### Films that contain manganese: net spin moment per atom and electron affinity

Below are the net spin moment per atom and electron affinity of 10 films that contain manganese. None of these numbers are measured. They come from PBEsol calculations done in GPAW 26.7.0.

| crystal | crystal structure | film | net moment per atom (μB) | electron affinity (eV) |
|---|---|---|---|---|
| MnCdTe2(11-20) | P-3m1 | 4.1 Å | 1.250 | 4.653 |
| MnSbS2Br(010) | C2/m | 5.7 Å | 0.932 | 4.488 |
| MnZnCdTe3(010) | Imm2 | 6.6 Å | 0.833 | 4.472 |
| MnCd2S3(010) | Imm2 | 18.1 Å | 0.833 | 4.454 |
| MnZnS2(11-20) | P3m1 | 3.8 Å | 1.250 | 4.379 |
| MnCdSeS(11-20) | R3m | 3.8 Å | 1.250 | 4.359 |
| MnWO4(001) | P2/c | 5.0 Å | 0.833 | 4.153 |
| YMnO3(100) | Pnma | 8.4 Å | 0.800 | 3.941 |
| Na2MnCl4(010) | Pbam | 11.7 Å | 0.714 | 3.389 |
| CsKMnH6(110) | F-43m | 9.0 Å | 0.333 | 3.270 |

On the whole, the electron affinity rises along with the net spin moment per atom: where the net spin moment per atom is larger, the electron affinity is usually larger too. The trend does not hold everywhere. MnCdSeS(11-20) has a larger net spin moment per atom than MnZnCdTe3(010) (1.250 μB vs. 0.833 μB), and still its electron affinity (4.359 eV) is smaller than that of MnZnCdTe3(010) (4.472 eV). Averaged over the 4 entries that contain sulfur, the net spin moment per atom is 1.066 μB, compared with 0.794 μB for the remaining ones.